**Worked example: mean nearest-neighbour distance and density of states near the Fermi level of crystals that contain iridium**

All the values in the table below come from calculations, not measurements: LDA in VASP 6.6.1 was used to work out the mean nearest-neighbour distance and density of states near the Fermi level of 8 crystals that contain iridium.

| crystal | mean nearest-neighbour distance (Å) | DOS within 0.2 eV of the Fermi level (states/eV per atom) |
|---|---|---|
| PdIrSiGe (Pm) | 2.427 | 0.20 |
| Ti2Co5Ir (Amm2) | 2.446 | 1.31 |
| TiIrO3 (R3c) | 1.968 | 0.90 |
| Ga3Au2Ir2Si3 (Pm) | 2.485 | 0.23 |
| Fe2Ni2Ir5Si (P4/mmm) | 2.509 | 1.14 |
| TiTaIrMo (F-43m) | 2.700 | 0.33 |
| Ir2Si (P6_3/mmc) | 2.498 | 0.48 |
| ScIrSb (P-62m) | 2.707 | 0.58 |

Knowing the density of states near the Fermi level of a crystal in this table tells us little about its mean nearest-neighbour distance. The density of states near the Fermi level ranges from 0.20 states/eV per atom for PdIrSiGe up to 1.31 states/eV per atom for Ti2Co5Ir.